Results for crystals of space group Pmmn: band gaps

For 8 crystals of space group Pmmn we calculated band gaps with LDA, using GPAW 26.7.0, and collected the results in the table. These calculations start from structures that had already been relaxed with rev-vdW-DF2. The mean atomic mass needs no calculation, since the formula already fixes it.

| crystal | band gap (eV) | mean atomic mass (u) |
|---|---|---|
| NiSBr | 0.000 | 56.89 |
| BSbN2 | 0.000 | 40.15 |
| Pb2AsF | 0.000 | 127.08 |
| AlBN2 | 3.305 | 16.45 |
| FeClO | 0.000 | 35.76 |
| WMoTe4 | 0.758 | 131.70 |
| InBN2 | 0.569 | 38.41 |
| GaSBr | 1.274 | 60.56 |

The mean atomic masses do not follow the band gaps in any recognisable pattern.